**Band gap and density for crystals that contain sulfur**

Below are 14 crystals that contain sulfur with their band gap and density. All values come from WC calculations run in SIESTA 5.4.2.

| crystal | structure | band gap (eV) | density (g/cm³) |
|---|---|---|---|
| MnHgSeS | P3m1 | 0.00 | 5.977 |
| Zn3Hg2SeS4 | R3m | 0.00 | 5.878 |
| Zn3Te2S | P-3m1 | 0.00 | 6.451 |
| KLaSn2S6 | P4/mmm | 0.00 | 4.002 |
| Ni6SbS2 | I4mm | 0.00 | 7.578 |
| NaLaSn2S6 | P4/mmm | 0.00 | 3.924 |
| ZnAg2SnS4 | I-42m | 0.16 | 4.826 |
| FeRuS4 | P2/m | 0.71 | 5.532 |
| VCu3S4 | P-43m | 1.05 | 4.049 |
| SrS2 | I4/mcm | 1.06 | 3.602 |
| GaInS3 | Cc | 1.15 | 3.971 |
| Zn3Cd2SeS4 | R3m | 1.37 | 4.773 |
| Mg2ZnCdSeS3 | Cm | 2.09 | 3.600 |
| KYS2 | R-3m | 2.14 | 3.170 |

The density mostly runs against the band gap. A crystal whose band gap is larger usually has a lower density. An exception appears with FeRuS4, whose band gap of 0.71 eV exceeds that of NaLaSn2S6 (0.00 eV). Its density, 5.532 g/cm³, is nevertheless higher than that of NaLaSn2S6, 3.924 g/cm³.